**Point defects in crystals that contain gallium: calculated distance to the site's neighbours and change in volume per atom**

Consider the 9 point defects in crystals that contain gallium in the table below, whose distance to the site's neighbours and change in volume per atom have been obtained from MS2 calculations run in VASP 6.6.1.

```
crystal	crystal structure	defect	mean distance to neighbours (Å)	change in volume (%)
GaAs	wurtzite	25% Fe	2.4166	-2.2
LiGaAu	half-Heusler	25% Cu	2.5637	-1.3
Ga2AsN	R3m	C-doped, cell of 28 atoms	2.0423	-0.7
Ti5Ga3	P6_3/mcm	16.7% Zn	2.7683	-0.1
Ga2SbAs	P-4m2	25% Sn, +2.4% biaxial strain in the (001) plane	2.5920	0.0
Ga4As3P	R3m	Sn-doped, cell of 32 atoms	2.5652	1.4
Ga5InN6	R3	P-doped, cell of 24 atoms	2.2816	5.1
AlGaPN	P3m1	25% Pb	2.4444	7.7
AlGa3In2N6	P3m1	16.7% Ge	2.4693	12.7
```

The change in volume per atom is largest for AlGa3In2N6 with 16.7% Ge, at 12.7 %, and smallest for GaAs with 25% Fe, at -2.2 %. Sorting the crystals by change in volume per atom leaves the distance to the site's neighbours scattered, so within this table the two are not clearly related.